### Crystals of space group P-3m1 compared by volume per atom and density

We take 18 crystals of space group P-3m1 and compare their volume per atom and density, calculated with PET-OMat-S using UPET. Mean atomic mass is read off the composition, so it is not a result of the runs.

| crystal | volume per atom (Å³) | mean atomic mass (u) | density (g/cm³) |
|---|---|---|---|
| CuAu2 | 16.139 | 152.50 | 15.690 |
| Ce2HfO6 | 12.660 | 61.64 | 8.084 |
| LiCrS2 | 15.852 | 30.76 | 3.223 |
| LiVS2 | 14.769 | 30.50 | 3.429 |
| Si5Ge | 20.903 | 35.51 | 2.821 |
| Ge3Sn | 27.029 | 84.15 | 5.170 |
| Al3CoRu2 | 12.981 | 57.00 | 7.292 |
| RuRe | 14.419 | 143.64 | 16.541 |
| Sn2PbSe3 | 28.519 | 113.59 | 6.614 |
| HfTa | 20.306 | 179.72 | 14.697 |
| TiTa | 18.039 | 114.41 | 10.531 |
| Zr2TiC3 | 12.121 | 44.39 | 6.081 |
| KNaCl2 | 27.563 | 33.25 | 2.003 |
| Co3IrRu2 | 12.743 | 95.19 | 12.405 |
| CrWN2 | 9.353 | 65.96 | 11.711 |
| Al3Co2Ni | 11.785 | 42.92 | 6.047 |
| CrAuTe2 | 23.704 | 126.04 | 8.829 |
| NbW2 | 16.760 | 153.53 | 15.211 |

There is no clear pattern between density and volume per atom across these crystals. Density follows from two numbers, the mean atomic mass and the volume per atom. Mass in u over volume in Å³, times 1.6605, gives the density in g/cm³. The mean volume per atom is 12.503 Å³ for the 3 crystals that contain cobalt and 18.542 Å³ for all the others.